Here are 16 sheets that contain selenium, and for each one we've got the effective electron mass and mean nearest-neighbour distance, computed with r2SCAN+D3(BJ) using VASP.

| crystal | form | electron mass (mₑ) | mean nearest-neighbour distance (Å) |
|---|---|---|---|
| Bi2Te2Se | single layer | 0.109 | 3.017 |
| Bi2Se3 | 2 layers | 0.120 | 2.895 |
| BiSb3Te2Se4 | 2 layers | 0.140 | 2.816 |
| SnSeS | 4 layers | 0.332 | 2.627 |
| Hf3Se5S | single layer | 0.377 | 2.606 |
| WTeSe | 2 layers | 0.361 | 2.602 |
| HfSeS | single layer | 0.362 | 2.576 |
| GaInSe2 | 3 layers | 0.151 | 2.555 |
| Ga2TeSe | 2 layers | 0.150 | 2.497 |
| W4Se7S | single layer | 0.340 | 2.488 |
| ZrPtSe2S2 | 2 layers | 0.409 | 2.478 |
| WMoSe3S | 2 layers | 0.445 | 2.465 |
| WMoSe2S2 | 3 layers | 0.421 | 2.443 |
| GeAsSe | single layer | 0.609 | 2.390 |
| AgSbP2Se6 | single layer | 0.528 | 2.326 |
| AgBiP2Se6 | single layer | 0.531 | 2.325 |

- Of all the crystals listed, GeAsSe comes out with the largest effective electron mass, 0.609 mₑ, while Bi2Te2Se has the smallest, 0.109 mₑ.
- Mean nearest-neighbour distance and effective electron mass mostly pull in opposite directions in this table.
- Hf3Se5S and Ga2TeSe don't follow the trend. The mean nearest-neighbour distance of Hf3Se5S is 2.606 Å, that of Ga2TeSe 2.497 Å, yet Hf3Se5S has the larger effective electron mass: 0.377 mₑ against 0.150 mₑ.
- Of the crystals listed, 4 contain tellurium. Their effective electron mass averages 0.190 mₑ, against 0.385 mₑ for the remaining ones.